## Formation energy, effective electron mass, lattice parameter c and density computed for crystals of space group R3 that contain oxygen

The following table reports the formation energy, effective electron mass, lattice parameter c and density of 12 crystals of space group R3 that contain oxygen. All values were computed at the LDA level with GPAW.

```
crystal,formation energy (eV/atom),electron mass (mₑ),c (Å),density (g/cm³)
Cd2GeSnO6,-1.745,0.187,14.654,7.3
Zn2GeSnO6,-1.875,0.221,13.633,6.8
MgZnSn2O6,-2.152,0.256,13.884,6.4
MgZnGe2O6,-2.214,0.294,13.650,5.7
Mg2GeSnO6,-2.467,0.325,13.692,5.5
MgSi2GeO6,-2.615,1.157,17.637,3.7
MgZnSi2O6,-2.808,0.400,13.522,4.6
Mg2TiGeO6,-2.880,1.363,13.614,4.5
Na2TaNbO6,-2.920,0.715,13.527,6.0
Mg2HfGeO6,-2.965,0.492,13.643,6.4
Al3InO6,-2.975,0.379,13.216,5.2
LaScAlBiO6,-3.163,0.487,13.506,7.3
```

In general, a larger lattice parameter c is accompanied by a higher formation energy. One departure from the trend involves MgSi2GeO6 and Zn2GeSnO6: MgSi2GeO6 has the larger lattice parameter c of the two (17.637 Å versus 13.633 Å) but the lower formation energy (−2.615 eV/atom versus −1.875 eV/atom).